Crystals of space group P31m: volume per atom, density, formation energy and band gap

Using GPAW with PBEsol, the volume per atom, density, formation energy and band gap were calculated for 11 crystals of space group P31m. The table below shows what came out. Calculations like these cannot show whether all of the crystals can be made, and some of them have so far existed only on paper.

```
crystal      volume per atom (Å³)  density (g/cm³)  formation energy (eV/atom)  band gap (eV)
Ge18SnC5                   18.289            5.622                       0.482          0.000
Hg6Te3SeS2                 30.554            7.833                      −0.163          0.000
NaCu3Ag2Cl6                21.911            4.055                      −0.622          0.562
Tl4Au6S5                   25.408            9.409                      −0.141          0.708
Mg3TeS2                    25.672            2.853                      −1.193          2.209
Ga5InAs6                   23.792            5.310                      −0.278          0.169
NiBi2                      23.295           11.326                      −0.045          0.000
Rb4Au6S5                   29.734            6.269                      −0.597          2.148
Si5Ge4Sn3                  24.382            4.467                       0.117          0.000
AlGa2Ag3S6                 18.293            5.162                      −0.531          0.941
Zn6TeS5                    20.458            4.601                      −0.731          1.704
```

The formation energy spans a range from −1.193 eV/atom for Mg3TeS2 up to 0.482 eV/atom for Ge18SnC5. These are the lowest and highest values in the table. There is a tendency in the table: where the formation energy is higher, the band gap is usually smaller. It is a tendency, not a strict law, so some crystals may not follow it. One exception is given by Tl4Au6S5 and Ga5InAs6, with values of formation energy of −0.141 eV/atom and −0.278 eV/atom and values of band gap of 0.708 eV and 0.169 eV. Here the crystal with the higher formation energy, Tl4Au6S5, has the larger band gap. We can split the table into two groups. The 3 crystals that contain tellurium have an average formation energy of −0.696 eV/atom, and the other crystals average −0.202 eV/atom.